For 12 crystals that contain arsenic, the table gives the density and volume per atom as calculated with PBEsol using VASP 6.6.1.

| crystal | density (g/cm³) | volume per atom (Å³) |
|---|---|---|
| Mg10ZnAs (Amm2) | 2.5 | 20.907 |
| Mg4CuAs3 (P-6m2) | 3.8 | 21.044 |
| AlInAsP (Pmn2_1) | 4.3 | 24.057 |
| Al3Ga3Sb4As2 (Cm) | 4.8 | 26.913 |
| AlInAs2 (P-6m2) | 4.9 | 24.642 |
| In4B4AsP3N4 (P3m1) | 5.4 | 13.971 |
| Ba4CdSnAs4 (Cm) | 5.5 | 32.541 |
| In2B2AsPN2 (Pm) | 5.6 | 14.237 |
| In3CuAs2Se2 (P-4m2) | 5.7 | 26.177 |
| Ga3InAsN3 (P3m1) | 6.2 | 14.865 |
| BaHgAs (P6_3/mmc) | 7.9 | 28.948 |
| IrPbAsP (P3m1) | 8.8 | 23.830 |

- Of the crystals listed, Ba4CdSnAs4 has the largest volume per atom, at 32.541 Å³, and In4B4AsP3N4 the smallest, at 13.971 Å³.
- No clear link between the volume per atom and the density appears in these data.
- A crystal's density is its mean atomic mass over its volume per atom. In units of u and Å³, a factor of 1.6605 converts the quotient to g/cm³.
- A mean volume per atom of 14.358 Å³ holds for the 3 crystals that contain nitrogen, and one of 25.451 Å³ for the others.